Record of mean nearest-neighbour distance, formation energy, Poisson's ratio and Debye temperature for crystals of space group Amm2 that contain phosphorus

For 8 crystals of space group Amm2 that contain phosphorus, the mean nearest-neighbour distance, formation energy, Poisson's ratio and Debye temperature were calculated with PET-OMat-S using UPET. The results are tabulated below.

```
crystal	mean nearest-neighbour distance (Å)	formation energy (eV/atom)	Poisson's ratio	elastic Debye temperature (K)
Sr4In2PN	2.8480	-0.59	0.288	193.5
TaNb4P5	2.5505	-0.98	0.239	527.8
TaNb2WP4	2.5081	-0.82	0.232	499.7
TaRe2WP4	2.4564	-0.41	0.279	410.0
Mn2FeCo3P3	2.2406	-0.60	0.303	516.7
Co2Ni4P3	2.2212	-0.51	0.362	438.3
Co5NiP3	2.1991	-0.51	0.341	470.4
Al2B2AsP3	2.1410	-0.20	0.234	613.6
```

The table showed a tendency for the formation energy to be lower in crystals whose mean nearest-neighbour distance was larger. One case ran the other way: Sr4In2PN, with the larger mean nearest-neighbour distance (2.8480 Å against 2.5081 Å for TaNb2WP4), had a formation energy of -0.59 eV/atom, higher than the -0.82 eV/atom of TaNb2WP4. Mean formation energy: -0.74 eV/atom for the 3 crystals that contain tantalum, -0.48 eV/atom for the others. Of the crystals in the table, Al2B2AsP3 had the highest formation energy (-0.20 eV/atom) and TaNb4P5 the lowest formation energy (-0.98 eV/atom).